# Survey of density and band gap in crystals of space group P-43m

For 10 crystals of space group P-43m, the density and band gap were calculated with PBE in GPAW 26.7.0. The results follow.

| crystal | density (g/cm³) | band gap (eV) |
|---|---|---|
| K7NaO4 | 2.3 | 1.655 |
| Ga4AsP3 | 4.2 | 1.091 |
| Al3GaP4 | 2.7 | 1.671 |
| Cu3AgBr4 | 5.0 | 0.392 |
| Zr3HfC4 | 6.4 | 0.400 |
| Zr3TiNi4Sn4 | 7.6 | 0.480 |
| Na3CaLaSe4 | 3.1 | 2.458 |
| Ga4Sb3As | 5.3 | 0.000 |
| SiGe4Pb3 | 6.5 | 0.000 |
| Zn4TeO3 | 5.8 | 0.000 |

Of all entries, Zr3TiNi4Sn4 has the highest density, at 7.6 g/cm³. K7NaO4 has the lowest, at 2.3 g/cm³. A larger band gap generally goes with a lower density. An exception is Zr3TiNi4Sn4. With a larger band gap than Ga4Sb3As (0.480 eV and 0.000 eV), it has the higher density (7.6 g/cm³ and 5.3 g/cm³).